Crystals that contain phosphorus: effective hole mass and c-axis lattice thermal conductivity at 300 K

This table gives calculated values of the effective hole mass and c-axis lattice thermal conductivity at 300 K for 9 crystals that contain phosphorus. The calculations used r2SCAN as implemented in the unnamed plane-wave code.

| crystal | structure | hole mass (mₑ) | c-axis lattice thermal conductivity at 300 K (W/(m K)) |
|---|---|---|---|
| AlIn4As2P3 | R3m | 0.2 | 15.90 |
| AlIn5As2P4 | P3m1 | 0.2 | 8.87 |
| Cu2AgPSe4 | I-42m | 0.2 | 0.78 |
| Ga4In3P7 | R3m | 0.2 | 27.15 |
| AlIn4P5 | R3m | 0.2 | 23.88 |
| Ga3B2P5 | R3m | 0.3 | 24.66 |
| GaB2P3 | P3m1 | 0.3 | 50.98 |
| Zn2SiGeP4 | I-4 | 0.3 | 31.81 |
| Ga5InP6 | P3m1 | 0.3 | 33.03 |

Of the crystals in the table, GaB2P3 has the highest c-axis lattice thermal conductivity at 300 K at 50.98 W/(m K), and Cu2AgPSe4 has the lowest, at 0.78 W/(m K). As a rule, the crystals with the higher c-axis lattice thermal conductivity at 300 K are also those whose effective hole mass is larger. Ga4In3P7 and Ga3B2P5 go against this tendency. The c-axis lattice thermal conductivity at 300 K of Ga4In3P7 is higher (27.15 W/(m K) against 24.66 W/(m K)), while its effective hole mass is smaller: 0.2 mₑ against 0.3 mₑ. Taking the 4 crystals that contain gallium as a group, their mean c-axis lattice thermal conductivity at 300 K is 33.95 W/(m K). The remaining crystals average 16.25 W/(m K). Calculations of this kind do not show whether all of these crystals can be made, and some of them exist only on paper.